### Crystals of space group P-4m2: Young's modulus and mean nearest-neighbour distance

The table below holds 10 crystals of space group P-4m2. Its columns give the Young's modulus and mean nearest-neighbour distance. The values come from calculations with PET-OMat-S in UPET.

```
crystal,Young's modulus (GPa),mean nearest-neighbour distance (Å)
Ba2Mg4PbSb3,31.52,3.09
Li2CrCoP2,95.86,2.39
Ga2FeMoGe2,97.52,2.54
Li2TiCoAs2,73.92,2.56
Mn3FeNi3Pt,175.65,2.53
Pt2WMo5,208.59,2.57
Fe2Pd3Pt3,189.62,2.75
Li2Ga2SiGe,100.45,2.56
TiNbAl2Co4,94.73,2.52
Cu7Ag2Pt3,131.73,2.64
```

The Young's modulus does not follow the mean nearest-neighbour distance in any clear way. Neither rises nor falls with the other. The range of the mean nearest-neighbour distance runs from 2.39 Å for Li2CrCoP2 to 3.09 Å for Ba2Mg4PbSb3.